Logged here are 8 crystals that contain phosphorus with their minimum direct gaps, computed at the PBE level using CP2K. Before these calculations, all structures were relaxed with rev-vdW-DF2. No calculation was needed for the mean atomic mass, which is fixed by the formula.

```json
[
  {"crystal": "In2PBr", "structure": "P-6m2", "mean atomic mass (u)": 85, "minimum direct gap (eV)": 0.6},
  {"crystal": "MnPS3", "structure": "C2/m", "mean atomic mass (u)": 36, "minimum direct gap (eV)": 1.3},
  {"crystal": "Ga2PCl", "structure": "P-6m2", "mean atomic mass (u)": 51, "minimum direct gap (eV)": 0.8},
  {"crystal": "GaBP2", "structure": "P-6m2", "mean atomic mass (u)": 36, "minimum direct gap (eV)": 1.0},
  {"crystal": "AlB3P4", "structure": "Pmm2", "mean atomic mass (u)": 23, "minimum direct gap (eV)": 1.0},
  {"crystal": "In2PCl", "structure": "P-6m2", "mean atomic mass (u)": 74, "minimum direct gap (eV)": 0.6},
  {"crystal": "Al2B4PN5", "structure": "Cm", "mean atomic mass (u)": 17, "minimum direct gap (eV)": 1.5},
  {"crystal": "NiPSe3", "structure": "C2/m", "mean atomic mass (u)": 65, "minimum direct gap (eV)": 0.6}
]
```

Where the mean atomic mass is higher, the minimum direct gap is mostly smaller, though not in every case. MnPS3 goes against this: its mean atomic mass is higher than that of AlB3P4 (36 u against 23 u), yet its minimum direct gap is larger (1.3 eV against 1.0 eV). Averaged over the 3 crystals that contain boron, the minimum direct gap is 1.2 eV. For the remainder the average is 0.8 eV.